This record gives calculated density of states near the Fermi level, work function, surface energy and mean nearest-neighbour distance for 6 films with (11-20) faces. The calculations were run in VASP 6.6.1 with PBEsol.

| crystal | crystal structure | film | DOS within 0.2 eV of the Fermi level (states/eV per atom) | work function (eV) | surface energy (J/m²) | mean nearest-neighbour distance (Å) |
|---|---|---|---|---|---|---|
| InNiAg(11-20) | P3m1 | 8.9 Å | 0.517 | 4.52 | 1.0 | 2.6307 |
| AgAu2Sn(11-20) | P-6m2 | 8.4 Å | 0.258 | 4.27 | 0.5 | 2.7276 |
| RuMo(11-20) | WC type | 12.3 Å | 0.904 | 4.27 | 3.0 | 2.6108 |
| SnC(11-20) | R-3m | 5.3 Å | 0.399 | 4.00 | 0.7 | 1.7913 |
| ZrMoN2(11-20) | P-6m2 | 6.0 Å | 0.917 | 3.69 | 1.9 | 2.0625 |
| TiMoC(11-20) | P3m1 | 4.5 Å | 0.828 | 3.60 | 3.2 | 2.0245 |

In most cases, the crystals with the higher density of states near the Fermi level also showed the higher surface energy. The trend did not hold for ZrMoN2(11-20) compared with TiMoC(11-20). Although ZrMoN2(11-20) had the higher density of states near the Fermi level (0.917 states/eV per atom versus 0.828 states/eV per atom), its surface energy (1.9 J/m²) was lower than that of TiMoC(11-20) (3.2 J/m²). The highest density of states near the Fermi level in the table belonged to ZrMoN2(11-20), at 0.917 states/eV per atom, and the lowest to AgAu2Sn(11-20), at 0.258 states/eV per atom. A pair with almost equal density of states near the Fermi level but distinct surface energy was RuMo(11-20) and ZrMoN2(11-20): 0.904 states/eV per atom and 0.917 states/eV per atom, against 3.0 J/m² and 1.9 J/m².